# Calculated minimum direct gap and effective electron mass for crystals of three elements

Below are minimum direct gap and effective electron mass for 14 crystals of three elements. The values come from r2SCAN calculations run in VASP. Geometries were taken from PBEsol relaxations done before these calculations. Mean atomic masses come from the formulas, not from the calculations.

```json
[
  {"crystal": "Hf3GeO8 (Pmm2)", "mean atomic mass (u)": 61.34, "minimum direct gap (eV)": 2.635, "electron mass (mₑ)": 0.48},
  {"crystal": "ZrTi3O8 (C222)", "mean atomic mass (u)": 30.23, "minimum direct gap (eV)": 2.659, "electron mass (mₑ)": 0.71},
  {"crystal": "Mg2GeO4 (spinel)", "mean atomic mass (u)": 26.46, "minimum direct gap (eV)": 4.046, "electron mass (mₑ)": 0.34},
  {"crystal": "YScO3 (P3m1)", "mean atomic mass (u)": 36.37, "minimum direct gap (eV)": 4.567, "electron mass (mₑ)": 0.96},
  {"crystal": "CaCdF4 (Cmmm)", "mean atomic mass (u)": 38.08, "minimum direct gap (eV)": 5.257, "electron mass (mₑ)": 0.57},
  {"crystal": "Al2HgS4 (spinel)", "mean atomic mass (u)": 54.68, "minimum direct gap (eV)": 1.776, "electron mass (mₑ)": 0.16},
  {"crystal": "AlGa3Sb4 (R3m)", "mean atomic mass (u)": 90.40, "minimum direct gap (eV)": 0.591, "electron mass (mₑ)": 0.04},
  {"crystal": "GaInO3 (P6_3/mmc)", "mean atomic mass (u)": 46.51, "minimum direct gap (eV)": 2.410, "electron mass (mₑ)": 0.22},
  {"crystal": "Zr4HfO10 (I4/m)", "mean atomic mass (u)": 46.89, "minimum direct gap (eV)": 4.235, "electron mass (mₑ)": 0.87},
  {"crystal": "Al5As4P (R3m)", "mean atomic mass (u)": 46.56, "minimum direct gap (eV)": 2.558, "electron mass (mₑ)": 0.32},
  {"crystal": "YGaN2 (R-3m)", "mean atomic mass (u)": 46.66, "minimum direct gap (eV)": 2.486, "electron mass (mₑ)": 0.43},
  {"crystal": "RbGaO2 (Fd-3m)", "mean atomic mass (u)": 46.80, "minimum direct gap (eV)": 3.320, "electron mass (mₑ)": 0.33},
  {"crystal": "Na5LiS6 (Amm2)", "mean atomic mass (u)": 26.19, "minimum direct gap (eV)": 2.063, "electron mass (mₑ)": 0.35},
  {"crystal": "LuVO4 (I4_1/a)", "mean atomic mass (u)": 48.32, "minimum direct gap (eV)": 2.859, "electron mass (mₑ)": 2.28}
]
```

Crystals with a larger effective electron mass mostly have a larger minimum direct gap as well. Against the trend, LuVO4 has a larger effective electron mass than CaCdF4, 2.28 mₑ against 0.57 mₑ, and a minimum direct gap that is smaller, 2.859 eV against 5.257 eV. The same break shows for Hf3GeO8 against Mg2GeO4. With the larger effective electron mass, 0.48 mₑ against 0.34 mₑ, Hf3GeO8 still has a minimum direct gap that is smaller, 2.635 eV against 4.046 eV. Of all entries, CaCdF4 shows the largest minimum direct gap (5.257 eV) and AlGa3Sb4 the smallest (0.591 eV). Averaged over the 3 crystals that contain aluminium, the minimum direct gap comes to 1.642 eV. Over the others it comes to 3.322 eV.